We calculated the density, effective electron mass and volume per atom of 6 crystals of space group P1 with GFN1-xTB, running the calculations in tblite. The table gathers the results.

```
crystal        density (g/cm³)  electron mass (mₑ)  volume per atom (Å³)
HfSi4PbN8                5.989                1.16                  12.1
SiSnC8                   5.110                0.98                   7.9
Si4GeSnN8                4.438                0.77                  11.1
Si9Ge3N16                3.494                0.91                  11.8
AlGaB10As2N10            2.760                0.87                  12.4
Si16Ge3C                 2.698                0.43                  20.9
```

- A crystal with a higher density will, more often than not, also have a larger effective electron mass.
- The trend breaks for Si4GeSnN8 and Si9Ge3N16: Si4GeSnN8 has a higher density (4.438 g/cm³, against 3.494 g/cm³ for Si9Ge3N16), but the effective electron mass of Si4GeSnN8 is smaller, at 0.77 mₑ against 0.91 mₑ.
- The highest density belongs to HfSi4PbN8 (5.989 g/cm³), the lowest to Si16Ge3C (2.698 g/cm³).

We cannot tell from these calculations whether all of the crystals can be made. Some of them exist only on paper.